The table below lists the calculated ionisation energy, mean nearest-neighbour distance, surface energy and electron affinity of 8 films with (110) faces, obtained with PBEsol in GPAW.

```
crystal       crystal structure    film  ionisation energy (eV)  mean nearest-neighbour distance (Å)  surface energy (J/m²)  electron affinity (eV)
CsF(110)              rock salt  12.8 Å                    5.17                               2.8458                  0.260                     0.7
CsBr(110)             CsCl type  18.0 Å                    5.24                               3.6481                  0.151                     1.2
CsI(110)              CsCl type   6.4 Å                    5.04                               3.8243                  0.125                     1.5
NaC(110)               I4_1/acd   9.5 Å                    4.90                               1.8891                  0.453                     1.6
MgScGa(110)        half-Heusler   9.0 Å                    3.93                               2.7340                  1.135                     3.8
Zn2CdS3(110)             Cmc2_1  17.5 Å                    5.99                               2.3299                  0.455                     4.0
InP(110)            zinc blende  16.7 Å                    5.18                               2.5278                  0.698                     4.2
ZnSiAs2(110)              I-42d   5.9 Å                    5.22                               2.3530                  0.780                     5.1
```

- At one end of the range sits MgScGa(110), with a surface energy of 1.135 J/m². At the other end is CsI(110), with 0.125 J/m².
- Looking down the table, the crystals with a higher surface energy mostly show a larger electron affinity as well.
- Still, there are departures from the trend, such as CsF(110) and CsI(110). Here CsF(110) has the higher surface energy, at 0.260 J/m² against 0.125 J/m², while its electron affinity is smaller, at 0.7 eV against 1.5 eV.
- Of the crystals in the table, 3 contain caesium. Their mean surface energy is 0.179 J/m², against 0.704 J/m² for the others.